The band gaps shown here for 13 crystals of four elements are calculated values. VASP was used, with HSE06 as the method. All structures had been relaxed beforehand, with PBEsol. Mean atomic masses are taken from the formulas and are not results of the calculations.

| crystal | structure | mean atomic mass (u) | band gap (eV) |
|---|---|---|---|
| ZrTiSi2O8 | P-4m2 | 26.94 | 5.89 |
| La2YScO6 | Amm2 | 50.77 | 4.81 |
| AlCuSi2O6 | C2/c | 24.27 | 4.31 |
| GaCuSi2O6 | C2/c | 28.54 | 3.75 |
| Na3ScIn2S6 | C2/m | 44.66 | 2.92 |
| InCuSi2O6 | C2/c | 33.05 | 2.84 |
| ZrTiN2O | Cm | 36.62 | 2.35 |
| Cs2TiCu2Se4 | P4_2/mcm | 84.07 | 2.23 |
| MgCu2SiSe4 | Pmn2_1 | 61.92 | 2.13 |
| Sn2Pb4Bi2O13 | Imm2 | 80.58 | 1.96 |
| AlGa2InS6 | R3 | 47.36 | 1.95 |
| Al3GaSb2As2 | Pmm2 | 68.00 | 1.28 |
| CdPb3Se3S | R3m | 125.37 | 0.90 |

- The band gap of ZrTiSi2O8, 5.89 eV, is the largest value in the table. At the other end, 0.90 eV is obtained for CdPb3Se3S.
- In general, the band gap is smaller where the mean atomic mass is higher.
- La2YScO6 and InCuSi2O6 go against this. Although the mean atomic mass of La2YScO6 (50.77 u) is higher than that of InCuSi2O6 (33.05 u), a larger band gap is obtained for La2YScO6: 4.81 eV against 2.84 eV.
- A steady fall in band gap is seen down the group: AlCuSi2O6 4.31 eV, GaCuSi2O6 3.75 eV, InCuSi2O6 2.84 eV.